Work function and surface energy of films that contain gallium

We have now calculated the work function and surface energy for 16 films that contain gallium, using PBE in VASP 6.6.1, and the results are collected in the table.

```
crystal          crystal structure    film  work function (eV)  surface energy (J/m²)
GaAs(11-20)              NiAs type   7.5 Å                 5.3                  0.194
GaSb(001)                     Pa-3  11.3 Å                 4.3                  0.333
Ga2Au(110)            antifluorite   8.8 Å                 4.4                  0.631
GaInP2(11-20)                 R-3m   5.7 Å                 4.7                  0.669
LuGa3(111)              Cu3Au type   4.9 Å                 3.5                  0.937
DyGa2(11-20)                P6/mmm   4.3 Å                 3.8                  0.948
LiYGa4(11-20)                P-6m2   6.5 Å                 4.2                  1.013
LiGa2Ru(110)               Heusler   6.4 Å                 4.3                  1.027
Ga3CoCu(11-20)                P3m1   6.2 Å                 4.6                  1.105
GaInN2(010)                   R-3m   7.9 Å                 4.5                  1.378
GaP(0001)                     R-3m  19.3 Å                 4.6                  1.439
GaCo(110)                CsCl type   8.1 Å                 4.8                  1.443
Mn2AlGa(110)                  Pmmm  13.0 Å                 4.6                  1.496
Sc3GaIn2N6(100)               C2/m   9.7 Å                 4.2                  1.629
Sc2Ta2GaAs(110)               F222   6.8 Å                 3.6                  1.776
Ga3AlN4(010)                  C2/m   4.5 Å                 4.7                  2.204
```

The surface energy and the work function don't seem to be connected in any clear way here. The work function is largest for GaAs(11-20) and smallest for LuGa3(111), with values of 5.3 eV and 3.5 eV.